The formation energy, lattice parameter c, mean nearest-neighbour distance and density of crystals of the CdI2 type that contain sulfur

Collected here are the formation energy, lattice parameter c, mean nearest-neighbour distance and density of 7 crystals of the CdI2 type that contain sulfur, as obtained from rev-vdW-DF2 calculations in VASP.

| crystal | formation energy (eV/atom) | c (Å) | mean nearest-neighbour distance (Å) | density (g/cm³) |
|---|---|---|---|---|
| ZrS2 | -1.71 | 5.809 | 2.566 | 3.8 |
| HfS2 | -1.73 | 5.827 | 2.543 | 6.1 |
| NbS2 | -1.19 | 5.845 | 2.478 | 4.6 |
| WS2 | -0.68 | 6.038 | 2.430 | 7.7 |
| GeS2 | -0.33 | 5.808 | 2.426 | 3.8 |
| TiS2 | -1.48 | 5.645 | 2.420 | 3.3 |
| RuS2 | -0.34 | 4.974 | 2.369 | 5.5 |

With -0.33 eV/atom, GeS2 shows the highest formation energy of the set, whereas HfS2, at -1.73 eV/atom, shows the lowest formation energy. A tendency can be seen for the formation energy to be lower in crystals whose mean nearest-neighbour distance is larger. Against this trend, WS2 has a larger mean nearest-neighbour distance than TiS2 (2.430 Å and 2.420 Å), but a formation energy that is higher, -0.68 eV/atom as opposed to -1.48 eV/atom. Along the series TiS2 -1.48 eV/atom, ZrS2 -1.71 eV/atom, HfS2 -1.73 eV/atom, in which one element moves down its group, the formation energy falls at each step. For GeS2, the mean nearest-neighbour distance is 2.426 Å and the formation energy is -0.33 eV/atom. For TiS2, the mean nearest-neighbour distance is nearly the same at 2.420 Å, while the formation energy is clearly different at -1.48 eV/atom.